# Calculated outward shift of the neighbours and density of states near the Fermi level of point defects in crystals that contain hafnium

Below are the outward shift of the neighbours and density of states near the Fermi level of 13 point defects in crystals that contain hafnium. They come from r2SCAN+D3(BJ) calculations in VASP 6.6.1.

| crystal | crystal structure | defect | mean outward shift of neighbours (Å) | DOS within 0.4 eV of the Fermi level (states/eV per atom) |
|---|---|---|---|---|
| HfTaTe2S2 | P3m1 | Ta-on-Te antisite (next to 3 Ta), cell of 24 atoms | -0.25 | 0.37 |
| HfPtTe2Se2 | P3m1 | Pt vacancy, cell of 23 atoms | -0.18 | 0.44 |
| Hf2TiSe6 | C2/m | Ti-on-Hf antisite, cell of 27 atoms | -0.07 | 0.15 |
| ZrHfNbS6 | P3m1 | Nb-on-Hf antisite, cell of 36 atoms | -0.03 | 0.35 |
| HfTeSe | P3m1 | Se-on-Te antisite, cell of 27 atoms | -0.03 | 0.11 |
| Hf2TeSe2S | P3m1 | Se vacancy (site 1 of 2), cell of 23 atoms | -0.01 | 0.28 |
| HfNbS4 | P-3m1 | S vacancy (next to 3 Hf), cell of 23 atoms | 0.00 | 0.50 |
| HfTiSe4 | P-3m1 | Ti vacancy, cell of 23 atoms | 0.02 | 0.36 |
| HfTaSe4 | P-3m1 | Hf-on-Ta antisite, cell of 24 atoms | 0.04 | 0.30 |
| Hf3Te3Se2S | P3m1 | Se-on-S antisite, cell of 36 atoms | 0.04 | 0.17 |
| HfTiTe2Se2 | P3m1 | Te-on-Se antisite (next to 3 Ti), cell of 24 atoms | 0.08 | 0.24 |
| HfTiSe2S2 | P2/m | Se vacancy, cell of 23 atoms | 0.32 | 0.49 |
| ZrHfTe2S2 | Pm | S vacancy (next to 2 Hf and 1 Zr), cell of 23 atoms | 0.40 | 0.42 |

We find no clear link between outward shift of the neighbours and density of states near the Fermi level in these crystals. The highest density of states near the Fermi level in the table belongs to the S vacancy in HfNbS4 (0.50 states/eV per atom). The lowest density of states near the Fermi level belongs to the Se-on-Te antisite in HfTeSe (0.11 states/eV per atom).